For this exercise we calculated the mean nearest-neighbour distance and density of 8 crystals of the Cu3Au type with PBEsol, using the unnamed plane-wave code, and collected the results in the table.

| crystal | mean nearest-neighbour distance (Å) | density (g/cm³) |
|---|---|---|
| Mg3Mn | 3.0044 | 2.768 |
| Li3Pd | 2.7192 | 3.715 |
| Co3W | 2.5106 | 13.380 |
| LiFe3 | 2.4651 | 6.838 |
| ZnPt3 | 2.7403 | 18.564 |
| ZrRh3 | 2.7611 | 11.155 |
| Ta3Ag | 2.9053 | 15.578 |
| GaNi3 | 2.4955 | 9.285 |

In this table the density and the mean nearest-neighbour distance show no clear relation to each other.